The table collects the calculated band gaps of 18 crystals of space group Pnma, obtained with PBEsol as implemented in GPAW 26.7.0. Prior to these calculations, the structures were relaxed with r2SCAN. The column of mean atomic masses is given by the formula of each crystal rather than by the calculations.

```
crystal  band gap (eV)  mean atomic mass (u)
MoGe2            0.000                    80
TlSbS3           0.000                    84
GaAu             0.000                   133
PtSi             0.000                   112
IrGe             0.000                   132
BiAsSe           0.000                   121
CaGaPt           0.000                   102
AlSiP3           0.224                    30
BaZrSe3          0.256                    93
CaCo2O4          0.378                    32
TaTlS3           0.478                    96
BaZrS3           0.587                    65
BiBrO            2.560                   102
PbHBrO           2.997                    76
PbCl2            3.708                    93
YGaO3            3.903                    41
Mg2SiO4          4.751                    20
Al2SiO5          5.029                    20
```

For the remaining crystals the mean band gap is 0.438 eV, whereas for the 6 crystals that contain oxygen it is 3.270 eV. An inverse relation between mean atomic mass and band gap is seen: the crystals with a higher mean atomic mass mostly show a smaller band gap. Counter to the trend, PbCl2 shows a band gap of 3.708 eV, which is larger than the 0.224 eV found for AlSiP3, even though PbCl2 has the higher mean atomic mass (93 u against 30 u). The tendency is also broken by BiBrO and MoGe2. The mean atomic mass of BiBrO (102 u) is higher than that of MoGe2 (80 u), but the band gap of BiBrO (2.560 eV) is larger than the 0.000 eV reported for MoGe2.